Below are the net spin moment per atom, degree of spin polarisation near the Fermi level and Fermi velocity of 6 crystals that contain cobalt. They were calculated with CP2K, using LDA. All structures used here had been relaxed beforehand with PBEsol. The mean atomic mass was not a result of the calculations. It followed directly from the formula.

```
crystal   structure  net moment per atom (μB)  degree of spin polarisation (%)  mean atomic mass (u)  mean Fermi velocity (×10⁵ m/s)
MnCdCoSi       P4mm                     0.640                              2.4                    64                           4.149
FeCo           Cmmm                     2.205                             65.3                    57                           3.739
MnFeCo2        Imm2                     2.237                              1.4                    57                           3.298
FeCo         P2_1/m                     2.200                             67.3                    57                           3.238
MnFeCo2        P2/m                     2.148                              4.1                    57                           2.662
MnFe2Co        P4mm                     2.017                             45.7                    56                           2.275
```

Crystals with a higher mean atomic mass mostly had a higher Fermi velocity as well. The highest Fermi velocity was found for MnCdCoSi, at 4.149 ×10⁵ m/s. The lowest Fermi velocity belonged to MnFe2Co, at 2.275 ×10⁵ m/s.